**Calculated substitution energy, change in volume per atom and distance to the site's neighbours of point defects in crystals that contain indium**

For 10 point defects in crystals that contain indium, the substitution energy, change in volume per atom and distance to the site's neighbours have been calculated with PBEsol, using the unnamed plane-wave code. The results are collected in the table below.

```
crystal      crystal structure                      defect  substitution energy (eV)  change in volume (%)  mean distance to neighbours (Å)
In2FeS4                 spinel   O-doped, cell of 28 atoms                     -0.96                -2.889                             1.99
InN                   wurtzite  Mn-doped, cell of 36 atoms                      0.65                -1.521                             1.92
KInTe2                  I4/mcm  Zn-doped, cell of 32 atoms                      0.92                -1.484                             2.69
Ga4In2Sb3P3               Pmm2  Si-doped, cell of 24 atoms                      1.00                -0.456                             2.59
AlIn3B2Sb6                C222  Sn-doped, cell of 24 atoms                      0.32                -0.292                             2.31
AlGa2In3P6                  C2  Cd-doped, cell of 36 atoms                      1.01                -0.241                             2.51
Ga4InAs5                   R3m  Hg-doped, cell of 40 atoms                      1.31                 0.710                             2.58
AlIn3N4                     Pm  Ge-doped, cell of 32 atoms                      2.54                 0.992                             1.93
In2Ni3Se2                 R-3m  Pt-doped, cell of 28 atoms                     -0.11                 1.539                             2.43
Sc3InO                   Pm-3m   S-doped, cell of 35 atoms                      3.06                 3.466                             2.37
```

At the upper end of the range, Zn-doped KInTe2 reaches a distance to the site's neighbours of 2.69 Å. At the lower end stands Mn-doped InN, with 1.92 Å. The data do not show any evident connection between the distance to the site's neighbours and the substitution energy. For the 3 entries that contain gallium, the mean distance to the site's neighbours amounts to 2.56 Å, as against 2.23 Å for the remainder. For Mn-doped InN and Ge-doped AlIn3N4, the distances to the site's neighbours agree closely, at 1.92 Å and 1.93 Å, whereas the substitution energies, 0.65 eV and 2.54 eV, are clearly distinct.

Each defect is taken to be neutral, and its energy refers to exchange of atoms with the pure elements.